Gap between filled and empty levels and maximum atomic spin moment of point defects in crystals that contain germanium

Calculations with PBE, run in CP2K 2026.2, gave the gap between filled and empty levels and maximum atomic spin moment of 6 point defects in crystals that contain germanium, which are listed in the table.

```
crystal   crystal structure                                      defect  gap between filled and empty levels (eV)  max. spin moment of an atom (μB)
GeI2                      –   I-on-Ge antisite, sheet, cell of 36 atoms                                     0.368                              1.16
GeO2                 P3_221                                     5.56% N                                     1.451                              0.96
Si5GeN8                  Pm            N interstitial, cell of 29 atoms                                     1.298                              0.88
SiGe5N8                  Pm   N vacancy (site 1 of 8), cell of 27 atoms                                     0.000                              0.36
Si3Ge3N8                P-6  N vacancy (next to 3 Ge), cell of 27 atoms                                     0.000                              0.22
Ge3N4                 I-43d                  Al-doped, cell of 28 atoms                                     0.000                              0.09
```

Crystals with a larger gap between filled and empty levels mostly had a larger maximum atomic spin moment as well. Against this tendency, GeO2 with 5.56% N had a larger gap between filled and empty levels than the I-on-Ge antisite in GeI2 (1.451 eV against 0.368 eV) but a maximum atomic spin moment that was smaller (0.96 μB against 1.16 μB).